## Calculated maximum atomic spin moment, lattice parameter a and formation energy for crystals of space group P2_13

The table lists the maximum atomic spin moment, lattice parameter a and formation energy of 12 crystals of space group P2_13, calculated with PBE+U in VASP. The column for mean atomic mass follows from the formula of each crystal and does not depend on the calculations.

| crystal | max. spin moment of an atom (μB) | mean atomic mass (u) | a (Å) | formation energy (eV/atom) |
|---|---|---|---|---|
| NaCrSiO4 | 2.86 | 23.9 | 7.579 | −2.52 |
| CrTlSiO4 | 2.83 | 49.8 | 7.967 | −2.26 |
| TlFeSiO4 | 4.27 | 50.3 | 7.984 | −2.21 |
| Na3CrO3 | 2.87 | 24.1 | 7.867 | −1.74 |
| Cs2KCrO3 | 2.85 | 57.8 | 9.049 | −1.70 |
| Cs3CrO3 | 2.85 | 71.2 | 9.339 | −1.70 |
| EuRhP | 6.71 | 95.3 | 6.320 | −1.06 |
| EuIrP | 6.71 | 125.1 | 6.336 | −1.02 |
| EuIrAs | 6.72 | 139.7 | 6.550 | −0.78 |
| EuPdSi | 6.73 | 95.5 | 6.513 | −0.76 |
| EuRhGe | 6.74 | 109.2 | 6.592 | −0.64 |
| EuMgNi | 6.75 | 78.3 | 6.707 | −0.02 |

The maximum atomic spin moment and the formation energy tend to rise together: a larger maximum atomic spin moment usually goes with a higher formation energy. The tendency does not hold for TlFeSiO4 and Cs2KCrO3. Although the maximum atomic spin moment of TlFeSiO4 is larger (4.27 μB against 2.85 μB), its formation energy is lower (−2.21 eV/atom against −1.70 eV/atom). The maximum atomic spin moment is almost equal for EuRhP and EuMgNi, at 6.71 μB and 6.75 μB, while the formation energy differs clearly, at −1.06 eV/atom and −0.02 eV/atom.